## Data brief: minimum direct gap, electron affinity and ionisation energy of films that contain tin

Using HSEsol in VASP, the minimum direct gap, electron affinity and ionisation energy were calculated for 12 films that contain tin, and the results are tabulated below. Each structure had first been relaxed with r2SCAN.

| crystal | crystal structure | film | minimum direct gap (eV) | electron affinity (eV) | ionisation energy (eV) |
|---|---|---|---|---|---|
| Si2GeSn(11-20) | P3m1 | 8.2 Å, H-capped | 2.496 | 3.19 | 5.133 |
| Si5Sn(11-20) | P3m1 | 6.0 Å, H-capped | 2.069 | 3.21 | 5.276 |
| Si2Ge2SnC(11-20) | P3m1 | 7.6 Å | 0.490 | 4.57 | 5.015 |
| GeSnTeSe(11-20) | R3m | 8.4 Å | 1.345 | 3.99 | 5.160 |
| BaAg2SnS4(010) | I222 | 3.6 Å | 3.075 | 3.51 | 6.586 |
| ZnSnSb2(110) | I-42d | 8.9 Å | 1.130 | 4.38 | 4.936 |
| KSnAs(10-10) | P6_3mc | 7.1 Å | 1.053 | 2.63 | 3.365 |
| GeSn2Te2Se(11-20) | P3m1 | 8.5 Å | 1.300 | 4.00 | 5.145 |
| Sn3N4(10-10) | P6_3/m | 7.6 Å | 0.866 | 6.09 | 6.537 |
| Si3Sn(11-20) | P3m1 | 8.0 Å, H-capped | 2.497 | 3.07 | 5.152 |
| Sr2TiSnO6(100) | I4/m | 11.2 Å | 4.195 | 3.26 | 7.439 |
| HfSnO4(010) | Pnc2 | 9.8 Å | 3.948 | 4.86 | 8.809 |

Where the minimum direct gap is larger, the ionisation energy is mostly higher too. For Si2GeSn(11-20) and Sn3N4(10-10) the order is different: Si2GeSn(11-20) has the larger minimum direct gap (2.496 eV versus 0.866 eV), while its ionisation energy (5.133 eV) is lower than that of Sn3N4(10-10) (6.537 eV). Of all the entries, Sr2TiSnO6(100) has the largest minimum direct gap, at 4.195 eV. The smallest minimum direct gap, 0.490 eV, is found for Si2Ge2SnC(11-20).